Crystals that contain phosphorus compared by density and volume per atom

This table covers 7 crystals that contain phosphorus. Their density and volume per atom were calculated in GPAW at the PBEsol level. Mean atomic mass is set by the formula alone and is not a calculated quantity.

```
crystal	structure	density (g/cm³)	mean atomic mass (u)	volume per atom (Å³)
LaFe4P12	Im-3	5.210	43.18	13.76
AlGa5P6	P3m1	3.769	46.79	20.61
TlBAsP	R3m	6.771	80.27	19.69
Ni2AsP	P-6m2	7.108	55.82	13.04
InAu4P	F-43m	13.449	155.61	19.21
Al3InP4	Pm	3.071	39.96	21.60
K4ZnP2	R-3m	2.039	40.53	33.01
```

In this set, the volume per atom is largest for K4ZnP2 (33.01 Å³) and smallest for Ni2AsP (13.04 Å³). Across the table, volume per atom and density mostly move in opposite directions, a larger volume per atom usually meaning a lower density. Despite a volume per atom of 19.69 Å³, larger than the 13.76 Å³ of LaFe4P12, TlBAsP has a density of 6.771 g/cm³, which is higher than the 5.210 g/cm³ of LaFe4P12. Heavier atoms explain why TlBAsP is denser than LaFe4P12 despite its larger volume per atom. The mean atomic mass is 80.27 u for TlBAsP and 43.18 u for LaFe4P12.